Crystals of space group P2 that contain oxygen: lattice parameter a, lattice parameter b and density

In this experiment the lattice parameter a, lattice parameter b and density of 9 crystals of space group P2 that contain oxygen were computed with PET-OMAD-S, and UPET was used for all runs. The table collects the results.

| crystal | a (Å) | b (Å) | density (g/cm³) |
|---|---|---|---|
| CaHfTa2O8 | 4.92 | 5.746 | 8.007 |
| LaYTa2O8 | 5.20 | 5.683 | 7.562 |
| TaNbIn2O8 | 4.85 | 5.800 | 7.234 |
| Y2TaNbO8 | 5.09 | 5.416 | 6.649 |
| HfTi3O8 | 4.64 | 5.534 | 5.881 |
| MgZnMo2O8 | 4.69 | 5.704 | 5.215 |
| Na6WSiO8 | 5.29 | 6.638 | 4.197 |
| HfSiSnO6 | 5.59 | 6.294 | 3.900 |
| SiGeO4 | 5.55 | 4.966 | 3.457 |

The lattice parameter b spans from 4.966 Å for SiGeO4 to 6.638 Å for Na6WSiO8. In these data the lattice parameter b does not follow the lattice parameter a in any evident way.